**Crystals of space group P2: longitudinal speed of sound and lattice parameter b**

Below are 8 crystals of space group P2. For each one the table gives the longitudinal speed of sound and lattice parameter b, as calculated with PBEsol in VASP.

\begin{tabular}{lrr}
\hline
crystal & longitudinal speed of sound (km/s) & b (Å) \\
\hline
ZnCdW2O8 & 4.973 & 5.843 \\
MgZnMo2O8 & 6.225 & 5.700 \\
MgZnW2O8 & 5.646 & 5.698 \\
Sc2TaNbO8 & 6.807 & 5.673 \\
YScTa2O8 & 5.286 & 5.651 \\
MgZn2CdSe2S2 & 4.554 & 5.649 \\
YScTaNbO8 & 5.129 & 5.604 \\
ZrHfGe2O8 & 6.385 & 5.447 \\
\hline
\end{tabular}

For longitudinal speed of sound, the extremes are Sc2TaNbO8 (6.807 km/s), with the highest value, and MgZn2CdSe2S2 (4.554 km/s), with the lowest value. In this table, lattice parameter b and longitudinal speed of sound show no clear relation to each other.